Table of Poisson's ratio, band gap and formation energy for crystals that contain tellurium

For 8 crystals that contain tellurium, the table gives the Poisson's ratio, band gap and formation energy as calculated in the unnamed code at the PBE level.

```
crystal      structure  Poisson's ratio  band gap (eV)  formation energy (eV/atom)
CdTe         NiAs type             0.42           0.00                      -0.259
Hg6TeSe5          P3m1             0.35           0.00                      -0.193
ZnHgTeSe          P3m1             0.33           0.00                      -0.318
CdSn2Te2Se        P3m1             0.33           0.00                      -0.328
Zn3CdTe2Se2       Fmm2             0.30           0.66                      -0.550
Ga2Te2S             Cc             0.27           0.78                      -0.409
Pb4TeSeS2         P2/m             0.26           0.32                      -0.502
B2Te5             I4/m             0.12           0.82                       0.198
```

The 5 crystals that contain selenium have a mean band gap of 0.20 eV, the others a mean of 0.53 eV. The band gap and the Poisson's ratio tend to move in opposite directions: a larger band gap usually comes with a lower Poisson's ratio. Zn3CdTe2Se2 and Pb4TeSeS2 go against this tendency. Zn3CdTe2Se2 has the larger band gap (0.66 eV against 0.32 eV), yet its Poisson's ratio is higher: 0.30 against 0.26.